Computed Young's modulus, lattice parameter a and longitudinal speed of sound for crystals of space group P4/nmm that contain arsenic

These are calculated values, not measured ones: Young's modulus, lattice parameter a and longitudinal speed of sound for 14 crystals of space group P4/nmm that contain arsenic, computed with PET-OMat-S using UPET.

| crystal | Young's modulus (GPa) | a (Å) | longitudinal speed of sound (km/s) |
|---|---|---|---|
| KMgAs | 43.29 | 4.59 | 4.22 |
| LaZn2AlAs | 60.61 | 4.57 | 4.04 |
| LaZn2GaAs | 59.63 | 4.56 | 3.80 |
| SrAg2As2 | 48.24 | 4.47 | 3.58 |
| NaMgAs | 48.14 | 4.43 | 4.48 |
| ThAsTe | 94.63 | 4.31 | 3.72 |
| NaZnAs | 50.46 | 4.20 | 3.76 |
| NaTiAs | 51.89 | 4.19 | 4.23 |
| KMnAs | 24.04 | 4.15 | 2.49 |
| ThAs2 | 97.66 | 4.10 | 4.00 |
| NaMnAs | 66.66 | 3.93 | 4.08 |
| LiBeAs | 100.56 | 3.74 | 5.75 |
| NiIrAs | 138.37 | 3.62 | 4.53 |
| NbSiAs | 235.76 | 3.51 | 6.51 |

The Young's modulus and the lattice parameter a tend to move in opposite directions in this table. LaZn2AlAs has a higher Young's modulus than KMnAs (60.61 GPa vs. 24.04 GPa), yet the lattice parameter a of LaZn2AlAs is larger: 4.57 Å vs. 4.15 Å. The extremes of the lattice parameter a are KMgAs at 4.59 Å and NbSiAs at 3.51 Å.